# Crystals that contain antimony: density of states near the Fermi level and density

Table entries give the density of states near the Fermi level and density for 9 crystals that contain antimony. These values come from PBEsol calculations carried out in VASP 6.6.1.

| crystal | DOS within 0.2 eV of the Fermi level (states/eV per atom) | density (g/cm³) |
|---|---|---|
| AlFeSb2O6 (C2/m) | 0.30 | 6.372 |
| GaInSbP (R3m) | 0.15 | 5.206 |
| MoSb2 (Pnnm) | 0.80 | 8.184 |
| B3SbAsN (P3m1) | 0.14 | 5.337 |
| La2GaAu4Sb (R-3m) | 0.40 | 11.786 |
| BaTiNi2Sb2 (R3m) | 0.43 | 6.892 |
| Na4Sb3Br3 (Cm) | 0.30 | 3.858 |
| CoNiSb2 (P4mm) | 0.78 | 9.095 |
| Cs4Sb3Cl3 (Cm) | 1.06 | 3.620 |

There is no discernible relation between the density and the density of states near the Fermi level in these data. The density ranges from 3.620 g/cm³ for Cs4Sb3Cl3 to 11.786 g/cm³ for La2GaAu4Sb.